We consider here 9 crystals of space group P3m1 that contain oxygen, whose minimum direct gaps were computed with r2SCAN in Quantum ESPRESSO and are listed in the table that follows. The calculations start from structures that had been relaxed with PBE. The column giving the mean atomic mass is derived from the formula, not from the calculations.

| crystal | minimum direct gap (eV) | mean atomic mass (u) |
|---|---|---|
| MgZnCdO3 | 0.89 | 41.7 |
| MgZn5O6 | 1.45 | 37.3 |
| MgZn2O3 | 1.64 | 33.8 |
| ZrHfTiO6 | 2.45 | 46.0 |
| ZnBeO2 | 2.68 | 26.6 |
| Ti3CO8 | 3.24 | 23.6 |
| ZrTi3O8 | 3.99 | 30.2 |
| CsScWMoO8 | 4.22 | 48.8 |
| LaYO3 | 4.94 | 55.2 |

At 4.94 eV, the minimum direct gap of LaYO3 is the largest in the table, whereas that of MgZnCdO3, at 0.89 eV, is the smallest. As far as these crystals are concerned, the mean atomic mass and the minimum direct gap seem to vary independently. For the other crystals the mean minimum direct gap is 3.59 eV, while for the 3 that contain magnesium it is 1.33 eV. Not all of these crystals need be obtainable in practice, and calculations of this sort cannot settle the matter. Some exist only on paper.